# Computed density, density of states near the Fermi level and mean nearest-neighbour distance of crystals that contain gallium

The table covers 9 crystals that contain gallium. Their density, density of states near the Fermi level and mean nearest-neighbour distance were not measured but calculated, using LDA as implemented in CP2K 2026.2. The column of mean atomic mass was derived from the chemical formula alone and was not calculated. The densities here were calculated with LDA, which usually gives slightly smaller volumes than measured and therefore slightly high densities.

```
crystal     structure  density (g/cm³)  mean atomic mass (u)  DOS within 0.2 eV of the Fermi level (states/eV per atom)  mean nearest-neighbour distance (Å)
V2GaC        P6_3/mmc              6.7                    46                                                      0.549                                2.153
Al6Ga            C2/m              3.5                    33                                                      0.379                                2.798
GaInSb2          C222              7.3                   107                                                      0.377                                2.864
Ga2Sb2As3P        R3m              5.1                    80                                                      0.282                                2.513
GaCu6Sb          Pmm2              9.2                    72                                                      0.261                                2.546
AlGa3SbN3        Pmm2              5.4                    50                                                      0.165                                2.012
AlGaAsN           R3m              4.8                    46                                                      0.133                                2.040
Ga2PN             R3m              5.0                    46                                                      0.077                                2.054
AlGa3PN3         P3m1              4.9                    39                                                      0.057                                1.965
```

A larger mean nearest-neighbour distance tended to go with a higher density of states near the Fermi level in this table. An example that did not follow was GaInSb2 against V2GaC. The mean nearest-neighbour distance was 2.864 Å for GaInSb2 and 2.153 Å for V2GaC, yet the density of states near the Fermi level of GaInSb2 (0.377 states/eV per atom) was lower than that of V2GaC (0.549 states/eV per atom). The highest density of states near the Fermi level in the table belonged to V2GaC (0.549 states/eV per atom), the lowest to AlGa3PN3 (0.057 states/eV per atom).